## Results on band gap, density of states near the Fermi level and density for crystals that contain sulfur

Calculations with r2SCAN in the unnamed code have now been completed for 11 crystals that contain sulfur, and the table presents the resulting band gap, density of states near the Fermi level and density.

```
crystal,band gap (eV),DOS within 0.2 eV of the Fermi level (states/eV per atom),density (g/cm³)
PaSO (half-Heusler),0.000,1.10,8.465
CdHgTeS (P4/mmm),0.000,0.21,7.965
TaSnS2 (P6_3/mmc),0.000,0.30,7.207
Ni2SeS (P-6m2),0.000,0.64,6.674
Cd2TeS (P4/mmm),0.000,0.13,6.543
Cd3SnTe2S2 (P4/mmm),0.000,0.14,6.316
In4Se3S (Pm-3m),0.000,0.48,6.149
ScBiS2 (C2/c),0.000,0.12,5.335
ZnCu2PbS4 (I-42m),0.000,0.26,5.308
Na2Sb2S3O3 (R3),0.000,0.13,3.850
Mg2ZnGeS4 (P4mm),0.000,0.03,3.663
```

At the upper end of the range, PaSO reaches a density of 8.465 g/cm³. At the lower end stands Mg2ZnGeS4, with 3.663 g/cm³. A higher density of states near the Fermi level is, for the most part, accompanied by a higher density. This does not hold for ZnCu2PbS4 and Cd2TeS. The density of states near the Fermi level is 0.26 states/eV per atom for ZnCu2PbS4 and 0.13 states/eV per atom for Cd2TeS, while the density is 5.308 g/cm³ and 6.543 g/cm³, so the density of ZnCu2PbS4 is lower.